## A table of shear modulus and bulk modulus for crystals of space group Pmc2_1

This table gives calculated values of shear modulus and bulk modulus for 6 crystals of space group Pmc2_1. The calculations were done with MACE-MPA-0 in MACE.

```
crystal,shear modulus (GPa),bulk modulus (GPa)
Ca2ZrHfS6,25.79,52.94
Ru2AsP,56.26,164.07
ZrVSi2,83.58,132.38
TiTaSi2,94.53,164.94
ZrNbSi2,97.75,168.98
ZrTaSi2,101.16,173.49
```

In most cases, a crystal whose shear modulus is higher also has a higher bulk modulus. Compare ZrVSi2 with Ru2AsP. Although ZrVSi2 has the higher shear modulus of the two (83.58 GPa and 56.26 GPa), its bulk modulus of 132.38 GPa is lower than the 164.07 GPa of Ru2AsP.

The series ZrVSi2 132.38 GPa, ZrNbSi2 168.98 GPa, ZrTaSi2 173.49 GPa changes just one element, going down a group of the periodic table. At each step, the bulk modulus increases. The bulk modulus ranges from 52.94 GPa for Ca2ZrHfS6 up to 173.49 GPa for ZrTaSi2.